Listed below are the distance to the site's neighbours, change in volume per atom, density of states near the Fermi level and substitution energy of 13 bismuth-doped crystals, as calculated with r2SCAN using the unnamed code.

```
crystal    crystal structure                      defect  mean distance to neighbours (Å)  change in volume (%)  DOS within 0.4 eV of the Fermi level (states/eV per atom)  substitution energy (eV)
VSi2                  P6_422  Bi-doped, cell of 27 atoms                           2.7109                 4.427                                                      0.447                       3.8
Ti2AlN              P6_3/mmc  Bi-doped, cell of 32 atoms                           2.6978                 4.016                                                      0.441                       5.5
ThRh2Si2              I4/mmm  Bi-doped, cell of 25 atoms                           2.6990                 3.638                                                      0.543                       2.5
Nb2CN                   R-3m  Bi-doped, cell of 28 atoms                           2.3794                 3.447                                                      0.298                       6.8
Al                       fcc  Bi-doped, cell of 36 atoms                           2.9835                 3.323                                                      0.368                       2.0
Cu2GeS3                 Imm2  Bi-doped, cell of 30 atoms                           2.6613                 3.024                                                      0.298                       0.6
TaNbN2                 P-6m2  Bi-doped, cell of 36 atoms                           2.4249                 2.568                                                      0.173                       6.7
NbN                NiAs type  Bi-doped, cell of 36 atoms                           2.4149                 2.551                                                      0.216                       6.8
Zr2Ti3N5                R-3m  Bi-doped, cell of 40 atoms                           2.3753                 1.965                                                      0.380                       8.3
Ag                  P6_3/mmc  Bi-doped, cell of 48 atoms                           3.0003                 1.501                                                      0.257                       0.6
ThGeSe                I4/mmm  Bi-doped, cell of 30 atoms                           3.1121                 1.408                                                      0.222                       0.4
BaZnPdSb2             P4/nmm  Bi-doped, cell of 30 atoms                           2.8288                 0.630                                                      0.277                       0.4
CaRu4Sn6               I-42m  Bi-doped, cell of 33 atoms                           2.7085                 0.510                                                      0.569                       0.2
```

In general, a higher substitution energy is accompanied by a smaller distance to the site's neighbours. Counter to this tendency, the distance to the site's neighbours of Bi-doped VSi2 (2.7109 Å) is larger than that of Bi-doped Cu2GeS3 (2.6613 Å), even though the substitution energy of Bi-doped VSi2 is higher (3.8 eV vs 0.6 eV). An additional case in which the trend is not obeyed is given by Bi-doped Ag and Bi-doped CaRu4Sn6. Of the two, the higher substitution energy is found for Bi-doped Ag, at 0.6 eV versus 0.2 eV, while the distance to the site's neighbours of Bi-doped Ag is larger, at 3.0003 Å versus 2.7085 Å. The distance to the site's neighbours ranges from 2.3753 Å for Bi-doped Zr2Ti3N5 to 3.1121 Å for Bi-doped ThGeSe. Neutral defects were assumed throughout. The energies correspond to atoms being exchanged with the pure elements.